Crystals of space group P6_3mc that contain oxygen: volume per atom, band gap and density

The volume per atom, band gap and density shown here were obtained from LDA calculations in Quantum ESPRESSO 7.5 for 6 crystals of space group P6_3mc that contain oxygen.

\begin{tabular}{lrrr}
\hline
crystal & volume per atom (Å³) & band gap (eV) & density (g/cm³) \\
\hline
Li2SeO & 12.467 & 0.0 & 3.625 \\
Na2SeO & 17.440 & 0.0 & 3.355 \\
NiO2 & 9.297 & 0.7 & 5.399 \\
K2SeO & 22.350 & 0.8 & 3.216 \\
TiGeO4 & 22.052 & 4.5 & 2.315 \\
HfGeO4 & 24.423 & 4.6 & 3.571 \\
\hline
\end{tabular}

When the crystals were compared, those with a larger volume per atom mostly also had a larger band gap. An exception to this was Na2SeO: its volume per atom (17.440 Å³) was larger than that of NiO2 (9.297 Å³), but its band gap (0.0 eV) was smaller than that of NiO2 (0.7 eV). The mean band gap was 0.3 eV for the 3 crystals that contain selenium and 3.3 eV for the remaining ones. For K2SeO and TiGeO4, the volume per atom was nearly equal, 22.350 Å³ against 22.052 Å³, yet the band gap differed clearly, 0.8 eV against 4.5 eV.